We calculated the density and volume per atom of 20 crystals of space group P-4m2 with PBE in the unnamed code and list the results below. The mean atomic mass requires no calculation, since the formula alone fixes it.

\begin{tabular}{lrrr}
\hline
crystal & mean atomic mass (u) & density (g/cm³) & volume per atom (Å³) \\
\hline
SiC3 & 16.03 & 3.296 & 8.1 \\
MgB2 & 15.31 & 1.963 & 12.9 \\
TiSn3O8 & 44.33 & 5.409 & 13.6 \\
Be2Se & 32.33 & 3.562 & 15.1 \\
B2BiAs & 76.38 & 7.388 & 17.2 \\
Zn4S3O & 46.71 & 4.336 & 17.9 \\
Be3TeSe2 & 52.10 & 4.534 & 19.1 \\
Si3Ge & 39.22 & 3.076 & 21.2 \\
Ga5InP6 & 54.11 & 4.133 & 21.7 \\
Cd2SeO & 79.95 & 5.911 & 22.5 \\
ScSi5 & 30.90 & 2.256 & 22.7 \\
Hf2AuSb3 & 153.21 & 11.041 & 23.0 \\
Zn2Sn5N & 92.29 & 6.572 & 23.3 \\
GaAlAs2 & 61.64 & 4.335 & 23.6 \\
ZnCd5S6 & 68.32 & 4.544 & 25.0 \\
MgCd5S6 & 64.89 & 4.224 & 25.5 \\
ZnCd5Se6 & 91.77 & 5.324 & 28.6 \\
CdSiSb2 & 96.00 & 5.016 & 31.8 \\
In2SbAs & 106.58 & 5.363 & 33.0 \\
Cd3Te5 & 121.90 & 5.295 & 38.2 \\
\hline
\end{tabular}

Ordered by density, the crystals fall roughly into the same order of mean atomic mass. One departure from this trend concerns B2BiAs and Cd3Te5. Although the density of B2BiAs is higher (7.388 g/cm³ versus 5.295 g/cm³), its mean atomic mass is lower (76.38 u versus 121.90 u). Cd3Te5 has the heavier atoms, yet its density is below that of B2BiAs. The cause is the volume per atom, 38.2 Å³ against 17.2 Å³, which enters the density as the denominator under the mean atomic mass. With a density of 5.409 g/cm³, TiSn3O8 nearly matches In2SbAs at 5.363 g/cm³, yet the mean atomic mass differs markedly, 44.33 u against 106.58 u.